Below are lattice parameter a and density of states near the Fermi level for 6 crystals with the half-Heusler structure. Every value comes from LDA calculations done in ABINIT.

```
crystal   a (Å)  DOS within 0.2 eV of the Fermi level (states/eV per atom)
CaAuBi   6.7648                                                      0.116
CaAuSb   6.6257                                                      0.071
CaAuAs   6.4072                                                      0.050
ZnAgSb   6.2804                                                      0.296
InNiBi   6.2761                                                      0.404
LiInGe   6.2092                                                      0.038
```

Of all entries, InNiBi comes out with the highest density of states near the Fermi level (0.404 states/eV per atom) and LiInGe with the lowest density of states near the Fermi level (0.038 states/eV per atom). Plotted against each other, density of states near the Fermi level and lattice parameter a scatter without a clear trend in this set. For CaAuAs 0.050 states/eV per atom, CaAuSb 0.071 states/eV per atom, CaAuBi 0.116 states/eV per atom, where only one element changes down a group, the density of states near the Fermi level rises steadily.